# Shear modulus and formation energy of crystals of space group P6/mmm

We calculated shear modulus and formation energy for 10 crystals of space group P6/mmm with PBEsol. The unnamed code was used for all runs. The results are listed below.

```
crystal,shear modulus (GPa),formation energy (eV/atom)
TaSi2,48.78,-0.0819
Mn3Ge2Pb,82.66,-0.0145
Ni3CuSn2,51.67,-0.0466
HfNbB4,239.47,-0.9372
Ti4Al3,97.73,-0.3647
CoSn,80.54,-0.1648
IrSn,85.65,-0.1620
InNi3Sn2,58.73,-0.2977
HfB2,251.26,-1.0819
LuRu3Si2,87.74,-0.6345
```

Crystals with a higher shear modulus mostly have a lower formation energy. Compare Mn3Ge2Pb with TaSi2. The shear modulus is 82.66 GPa for Mn3Ge2Pb and 48.78 GPa for TaSi2. The formation energy is -0.0145 eV/atom for Mn3Ge2Pb and -0.0819 eV/atom for TaSi2, so Mn3Ge2Pb has the higher formation energy despite its higher shear modulus.